The table covers 18 films with (11-20) faces. For each one it lists the density of states near the Fermi level and work function, as calculated in Quantum ESPRESSO with PBE.

| crystal | crystal structure | film | DOS within 0.2 eV of the Fermi level (states/eV per atom) | work function (eV) |
|---|---|---|---|---|
| WSi3C4(11-20) | P3m1 | 4.7 Å | 0.235 | 4.8 |
| SiGeC(11-20) | P3m1 | 5.0 Å | 0.248 | 4.6 |
| MgFeB4(11-20) | P6/mmm | 9.0 Å | 0.413 | 4.3 |
| Ca2P(11-20) | R-3m | 14.6 Å | 0.495 | 2.9 |
| TaNbAsP(11-20) | P3m1 | 8.4 Å | 0.587 | 4.2 |
| Zr2Hf2N3(11-20) | R3m | 8.1 Å | 0.599 | 3.4 |
| PtTe(11-20) | R-3m | 5.9 Å | 0.623 | 4.6 |
| TaNbC2(11-20) | P-6m2 | 9.3 Å | 0.655 | 4.2 |
| TiAs(11-20) | P6_3/mmc | 5.5 Å | 0.682 | 4.3 |
| TiNb2MoN4(11-20) | P-6m2 | 5.8 Å | 0.693 | 3.7 |
| TaWMo(11-20) | P3m1 | 9.1 Å | 0.730 | 4.6 |
| FePd(11-20) | WC type | 5.4 Å | 0.806 | 4.4 |
| ScHf2(11-20) | – | 10 Å, Sc at the surface | 0.875 | 3.0 |
| MgPtO2(11-20) | R-3m | 8.9 Å | 1.118 | 4.4 |
| Rh(11-20) | hcp | 8.2 Å | 1.636 | 4.6 |
| Rh2Mo(11-20) | – | 8 Å, Mo at the surface | 1.758 | 4.0 |
| Hf2Nb(11-20) | – | 10 Å, Nb at the surface | 1.765 | 3.9 |
| PtRh(11-20) | R-3m | 6.9 Å | 1.991 | 4.9 |

The density of states near the Fermi level and the work function of these crystals do not follow each other in any clear way. The largest work function in the table belongs to PtRh(11-20), at 4.9 eV, and the smallest to Ca2P(11-20), at 2.9 eV.